VASP was used to calculate the band gaps of 10 crystals that contain tin with PBE0, and the results were entered in the table. Before these calculations, all structures had been relaxed using PBEsol. Mean atomic masses were taken from the composition given by each formula and were not part of the calculated results.

\begin{tabular}{lrrr}
\hline
crystal & structure & band gap (eV) & mean atomic mass (u) \\
\hline
Si4SnC5 & R3m & 2.3 & 29.11 \\
Ca2TiSnO6 & P4/mmm & 4.1 & 34.27 \\
CaSnO3 & cubic perovskite & 4.2 & 41.36 \\
Cd2GeSnO6 & R3 & 3.2 & 51.22 \\
BaSr3Sn2O8 & Cm & 5.2 & 54.69 \\
Sn3N4 & Fd-3m & 2.3 & 58.88 \\
Rb2Sn2BrCl5 & Cmmm & 1.9 & 66.55 \\
Zr2TiSnPb4O12 & I4mm & 4.1 & 68.49 \\
HfSnPb2O6 & R3m & 5.1 & 80.76 \\
CsRbSnI3Br3 & C2 & 1.9 & 106.39 \\
\hline
\end{tabular}

A mean band gap of 4.3 eV was found for the 6 crystals that contain oxygen, compared with 2.1 eV for the remainder. The mean atomic mass of a crystal here gave no useful indication of its band gap.